# Surface energy, ionisation energy, electron affinity and band gap in a set of films that contain arsenic

This brief collects calculated values of surface energy, ionisation energy, electron affinity and band gap for 20 films that contain arsenic. All calculations were done with LDA in CP2K.

```
crystal,crystal structure,film,surface energy (J/m²),ionisation energy (eV),electron affinity (eV),band gap (eV)
ScAsO4(110),I4_1/amd,9.5 Å,1.1,8.068,4.67,3.4
B3AsN2(100),Imm2,5.7 Å,0.2,5.847,3.48,2.4
Hg2AsI(11-20),R3m,4.5 Å,0.2,5.774,3.65,2.1
Al2InSbAs2(100),Imm2,4.2 Å,0.6,5.268,3.80,1.5
AlGaSbAs(11-20),R3m,4.1 Å,0.6,5.292,3.82,1.5
Al3InBAs5(11-20),R3m,3.9 Å,0.6,5.376,3.94,1.4
Al3AsP2(100),Pmn2_1,7.9 Å,1.0,5.724,4.47,1.3
Ga3AsN2(110),Cmc2_1,10.3 Å,1.0,5.565,4.37,1.2
AlIn3As4(010),Cm,8.4 Å,0.7,5.112,4.02,1.1
Al2GaAs2P(010),Imm2,11.9 Å,1.0,5.288,4.25,1.0
GaTlAsP(11-20),R3m,8.3 Å,0.6,5.133,4.30,0.8
Ga3As2P(010),Imm2,17.8 Å,0.8,4.998,4.18,0.8
Ga2AsP(11-20),P3m1,5.9 Å,0.8,5.556,4.74,0.8
Mn2As2O7(110),C2/m,10.4 Å,0.6,5.151,4.46,0.7
CdGeAs2(110),I-42d,12.6 Å,0.7,5.035,4.42,0.6
B6AsP2N3(10-10),P31m,8.7 Å,0.1,4.690,4.17,0.5
GaIn2As3(010),Imm2,12.6 Å,0.7,4.833,4.36,0.5
Al2In2BAs5(010),Cm,6.0 Å,0.8,5.142,4.89,0.3
BAs(110),zinc blende,11.9 Å,1.9,5.254,5.10,0.2
In2SbAs(110),I-42d,6.7 Å,0.6,4.841,4.69,0.1
```

Crystals with a higher ionisation energy tend to have a larger band gap as well. For BAs(110) and Ga3As2P(010), the relation is reversed. The ionisation energy of BAs(110) is higher (5.254 eV against 4.998 eV), but its band gap is smaller (0.2 eV against 0.8 eV). Of all entries, In2SbAs(110) shows the smallest band gap, 0.1 eV, while ScAsO4(110) shows the largest, 3.4 eV.